### Electron affinity, ionisation energy and minimum direct gap computed for a set of films with (110) faces that contain sulfur

Computed values of the electron affinity, ionisation energy and minimum direct gap are given for 7 films with (110) faces that contain sulfur. We used LDA within CP2K 2026.2. Before computing these properties, we relaxed each structure with r2SCAN.

```
crystal       crystal structure    film  electron affinity (eV)  ionisation energy (eV)  minimum direct gap (eV)
AlCuS2(110)               I-42d   3.7 Å                    3.33                    6.03                      2.9
ZnS(110)            zinc blende  11.4 Å                    3.86                    6.07                      2.2
Zn2CdS3(110)             Cmc2_1  11.7 Å                    4.17                    6.10                      1.9
LaSO(110)                  Cmce   8.0 Å                    2.05                    3.84                      1.9
SnSeS(110)                 Imma   5.3 Å                    4.97                    5.74                      1.0
CuInS2(110)               I-42d   7.8 Å                    4.61                    5.29                      0.7
InAgS2(110)              Pna2_1  10.6 Å                    5.30                    5.94                      0.6
```

A larger minimum direct gap usually goes with a smaller electron affinity in this set. ZnS(110) and LaSO(110) form an exception. ZnS(110) leads in minimum direct gap, with 2.2 eV against 1.9 eV. Its electron affinity is larger nonetheless, with 3.86 eV against 2.05 eV. The minimum direct gap spans from 0.6 eV for InAgS2(110) to 2.9 eV for AlCuS2(110).